For 13 crystals of four elements, the mean nearest-neighbour distance and effective hole mass were calculated with PBEsol using Quantum ESPRESSO, and the results are collected in the table below.

```
crystal      structure  mean nearest-neighbour distance (Å)  hole mass (mₑ)
NaNb2HO6            R3                                 1.77           2.605
VIn2PO8           Amm2                                 1.70           1.653
SrCaTi2O6         P4mm                                 2.02           1.358
LaZrNO2     I2_12_12_1                                 2.18           1.176
K2Hg3Sn2S8          C2                                 2.49           0.919
TaNbTl6Se8       P-43m                                 2.69           0.662
YScAl4N6            Pm                                 2.09           0.433
MgZn3Cd2O6          R3                                 2.00           0.409
SrHf2PbS6         Amm2                                 2.58           0.407
BaMg2SbAs         C2/m                                 2.87           0.247
ScAlIn2As4        P3m1                                 2.56           0.188
AlGaSbP            R3m                                 2.44           0.145
CsRbPb2I6       P4/mmm                                 3.38           0.116
```

The largest effective hole mass here is that of NaNb2HO6, 2.605 mₑ, and the smallest is found for CsRbPb2I6, 0.116 mₑ. The mean nearest-neighbour distance and the effective hole mass broadly move in opposite directions. A crystal with a larger mean nearest-neighbour distance will usually have a smaller effective hole mass, though not always. The trend does not hold everywhere. Compare TaNbTl6Se8 and AlGaSbP, with a mean nearest-neighbour distance of 2.69 Å and 2.44 Å respectively. Although TaNbTl6Se8 has the larger mean nearest-neighbour distance, its effective hole mass of 0.662 mₑ is larger than the 0.145 mₑ found for AlGaSbP.

These results do not show whether each crystal can be made, and a number of them are purely hypothetical.